I ran PBEsol calculations in the unnamed code for 10 crystals of space group R-3m, and the table collects their product of resistivity and mean free path and c-axis phonon-limited resistivity at 300 K.

| crystal | resistivity × mean free path (×10⁻¹⁶ Ω m²) | c-axis phonon-limited resistivity at 300 K (μΩ cm) |
|---|---|---|
| Nb2AlN | 14.13 | 199.84 |
| Hf2AlC | 18.45 | 54.26 |
| Zn2InN | 15.08 | 53.22 |
| Hf2GaC | 16.54 | 41.76 |
| Hf2InC | 19.83 | 40.06 |
| Hf2C | 13.67 | 32.30 |
| Hf2BC | 10.49 | 15.36 |
| Ta2Re3 | 8.41 | 13.35 |
| ScHfN2 | 10.27 | 9.85 |
| Au | 8.51 | 3.05 |

As a rule, the larger the product of resistivity and mean free path, the higher the c-axis phonon-limited resistivity at 300 K, although the trend is not strict. Hf2InC does not fit the trend. Compared with Nb2AlN, its product of resistivity and mean free path is larger (19.83 ×10⁻¹⁶ Ω m² against 14.13 ×10⁻¹⁶ Ω m²), while its c-axis phonon-limited resistivity at 300 K is lower (40.06 μΩ cm against 199.84 μΩ cm).